## Crystals that contain oxygen: computed net spin moment per atom, mean nearest-neighbour distance and density

The table below lists the net spin moment per atom, mean nearest-neighbour distance and density of 11 crystals that contain oxygen, calculated with PBEsol in VASP.

```
crystal    structure  net moment per atom (μB)  mean nearest-neighbour distance (Å)  density (g/cm³)
NdBrO           Cmme                       0.0                                2.599            6.741
Hf2TiWO8          Pm                       0.1                                1.994            8.534
TiMn2BiO6         R3                       0.1                                1.983            6.693
La2TiInO6        R-3                       0.1                                2.100            6.842
Hf2TiMoO8      P-4m2                       0.2                                2.027            8.520
CaY2FeO6         R-3                       0.2                                1.993            5.064
La2AlFeO6       R-3m                       0.3                                2.041            6.939
CrPO4           Cmcm                       0.5                                1.607            3.972
VMnB2O6          R-3                       0.6                                1.512            4.149
Co2SiO4       spinel                       0.9                                1.772            5.333
Fe4O5           Cmcm                       1.6                                1.949            6.029
```

In terms of density, Hf2TiWO8 comes out on top with 8.534 g/cm³, and CrPO4 at the bottom with 3.972 g/cm³. A larger mean nearest-neighbour distance mostly goes together with a higher density in this table. Exceptions exist, such as NdBrO compared with Hf2TiWO8. The mean nearest-neighbour distance of NdBrO (2.599 Å) is larger than that of Hf2TiWO8 (1.994 Å), but its density (6.741 g/cm³) is lower than 8.534 g/cm³. Hf2TiWO8 and TiMn2BiO6 have almost the same mean nearest-neighbour distance (1.994 Å and 1.983 Å), but clearly differ in density (8.534 g/cm³ and 6.693 g/cm³).

It cannot be concluded from such calculations that every one of these crystals can be synthesised. Some are known only as hypothetical structures.